For 9 crystals that contain arsenic, the basal-plane phonon-limited resistivity at 300 K and basal-plane product of resistivity and mean free path were calculated with PBEsol using the unnamed plane-wave code and are given below.

```
crystal	structure	basal-plane phonon-limited resistivity at 300 K (μΩ cm)	basal-plane product of resistivity and mean free path (×10⁻¹⁶ Ω m²)
In2AsP	R-3m	28.53	9.874
SrPtAs	P6_3/mmc	36.22	10.484
Sc2AsTe	R-3m	18.15	14.032
TaWMoAs3	R3	26.93	14.117
BaRh2As2	I4/mmm	35.21	14.345
TaWMoAs3	P3m1	27.83	14.580
ZrAs	NiAs type	45.37	19.514
AlGa2AsN2	P3m1	58.38	25.529
TaMoAsC	P3m1	65.48	27.622
```

A higher basal-plane phonon-limited resistivity at 300 K is in general accompanied by a larger basal-plane product of resistivity and mean free path. An exception is formed by SrPtAs and TaWMoAs3 (P3m1): SrPtAs has the higher basal-plane phonon-limited resistivity at 300 K (36.22 μΩ cm against 27.83 μΩ cm), yet its basal-plane product of resistivity and mean free path is smaller (10.484 ×10⁻¹⁶ Ω m² against 14.580 ×10⁻¹⁶ Ω m²). The basal-plane product of resistivity and mean free path ranges from 9.874 ×10⁻¹⁶ Ω m² for In2AsP to 27.622 ×10⁻¹⁶ Ω m² for TaMoAsC.

Whether each of these crystals can actually be made is not established by such calculations. Some of them are known only on paper.